The table below collects the defect formation energy and maximum shift of a host atom of 11 point defects in crystals that contain oxygen, all of which were calculated at the MACE-MPA-0 level with MACE.

```
crystal    crystal structure                                                                 defect  defect formation energy (eV)  max. shift of a host atom (Å)
ScAlO3                   R3c                                           Sc vacancy, cell of 39 atoms                        12.424                           0.20
SrTiO3      cubic perovskite                                    Sr-on-Ti antisite, cell of 40 atoms                         9.220                           0.18
MgZn2O3                I-4m2  Mg vacancy, −2.4% biaxial strain in the (001) plane, cell of 29 atoms                         6.682                           0.16
HfTi2NbO8               Cmm2                              O vacancy (site 1 of 4), cell of 23 atoms                         6.195                           0.32
Li4SiO4                  P-1                              O vacancy (site 2 of 4), cell of 53 atoms                         6.153                           0.24
Li5TaO5                 C2/m                                      Ta interstitial, cell of 34 atoms                         4.799                           2.67
TaAlSi2O8              I-4m2                                       O interstitial, cell of 25 atoms                         2.294                           0.55
ScGa2InO6              P-3m1                                      Sc interstitial, cell of 31 atoms                         1.647                           0.39
Sc2GaInO6                 R3                                    In-on-Ga antisite, cell of 40 atoms                         0.824                           0.15
GeSnO4                  Cmmm                                    Sn-on-Ge antisite, cell of 24 atoms                        −0.080                           0.13
TiIrO4                  Cmmm                                       H interstitial, cell of 25 atoms                        −0.795                           0.22
```

The H interstitial in TiIrO4 has the lowest defect formation energy in the table, −0.795 eV, whereas that of the Sc vacancy in ScAlO3, 12.424 eV, is the highest. Knowing the maximum shift of a host atom of a crystal in this set says little about its defect formation energy, since the two vary without any evident pattern. The energies of the defects, all of which are neutral, are given for the exchange of atoms with the pure elements.